**Point defects in crystals that contain germanium: maximum atomic spin moment and maximum gap near the Fermi level**

The table lists maximum atomic spin moment and maximum gap near the Fermi level for 11 point defects in crystals that contain germanium. All values were obtained from LDA calculations in GPAW. Crystal structures were relaxed beforehand with PBEsol.

```
crystal     crystal structure                                             defect  max. spin moment of an atom (μB)  max. gap near the Fermi level (eV)
Ge2SiN4                    Cc                   N interstitial, cell of 29 atoms                               0.2                                 1.0
GeSnO4                   Cmmm                       Ge vacancy, cell of 23 atoms                               0.3                                 1.2
Ge3N4                   Fd-3m         Ge vacancy (6-fold site), cell of 27 atoms                               0.0                                 1.5
GeAsSe                      –                  In-doped, sheet, cell of 24 atoms                               0.1                                 1.6
TiGeO3                      –                  Al-doped, sheet, cell of 30 atoms                               0.1                                 1.8
SiGe5N8                    Pm         Ge vacancy (site 2 of 5), cell of 27 atoms                               0.4                                 1.8
Si3Ge2SnN8                 C2                         In-doped, cell of 28 atoms                               0.1                                 1.9
Si3GeO8                   P-4                         As-doped, cell of 24 atoms                               0.3                                 2.1
ScNbGe2O8                 I-4  Nb-on-Ge antisite (site 1 of 2), cell of 24 atoms                               0.3                                 2.8
YNbGe2O8                  I-4                         In-doped, cell of 24 atoms                               0.1                                 2.9
SiGeO4                     C2                         Al-doped, cell of 36 atoms                               0.1                                 3.9
```

We find the smallest maximum gap near the Fermi level for the N interstitial in Ge2SiN4, 1.0 eV, and the largest for Al-doped SiGeO4, 3.9 eV. No clear relation between maximum gap near the Fermi level and maximum atomic spin moment is apparent in this table. On average, maximum gap near the Fermi level is 2.5 eV for the 6 crystals that contain oxygen and 1.6 eV for the rest.